Here you'll find 10 crystals that contain gadolinium. For each, the density, mean nearest-neighbour distance and maximum zone-centre phonon frequency without LO shift were calculated with MACE-MPA-0 in MACE.

```
crystal             density (g/cm³)  mean nearest-neighbour distance (Å)  max. phonon at Γ, no LO shift (cm⁻¹)
GdB5C (P4mm)                  5.559                                1.797                                1347.2
Gd2ScAlO6 (P4/mmm)            6.794                                2.056                                 786.8
GdGaO3 (R3c)                  7.835                                2.033                                 664.4
GdNi3B (Pm-3m)                8.681                                2.186                                 517.7
Gd2YO2 (I4/mmm)               5.634                                2.589                                 473.0
GdYN2 (P4/mmm)                7.489                                2.476                                 418.6
Gd2Se2S (P-6m2)               5.436                                2.802                                 344.5
GdSeS (P4/nmm)                6.819                                2.837                                 229.7
CeGd2O3 (I-4m2)               7.128                                2.328                                 220.7
GdN (rock salt)               9.149                                2.496                                 134.1
```

Crystals with a larger mean nearest-neighbour distance tend to have a lower maximum zone-centre phonon frequency without LO shift. Not every pair fits. The mean nearest-neighbour distance of Gd2YO2 is larger than that of CeGd2O3 (2.589 Å against 2.328 Å), and still the maximum zone-centre phonon frequency without LO shift of Gd2YO2 is higher (473.0 cm⁻¹ against 220.7 cm⁻¹). The same happens with Gd2Se2S and GdN: Gd2Se2S has the larger mean nearest-neighbour distance, 2.802 Å versus 2.496 Å, while its maximum zone-centre phonon frequency without LO shift is higher, 344.5 cm⁻¹ versus 134.1 cm⁻¹. The highest maximum zone-centre phonon frequency without LO shift in the table belongs to GdB5C, at 1347.2 cm⁻¹, and the lowest maximum zone-centre phonon frequency without LO shift belongs to GdN, at 134.1 cm⁻¹.